# Table of band gap and density for crystals of space group C2/m

We calculated the band gap and density of 10 crystals of space group C2/m with PBE, using VASP 6.6.1, and collected the results in this table.

```
crystal	band gap (eV)	density (g/cm³)
Rb	0.00	1.49
Sn2H3Br	0.00	5.08
ScAl4	0.00	2.86
Ti36H	0.00	4.57
Al4B3Sb	0.00	3.96
TiAsS3	0.63	2.96
TaCl3F	0.89	3.61
Mg2CdO3	1.89	5.26
CdSb2O4	2.11	5.79
NaH3	2.91	0.72
```

The density doesn't follow the band gap in any obvious pattern across this table.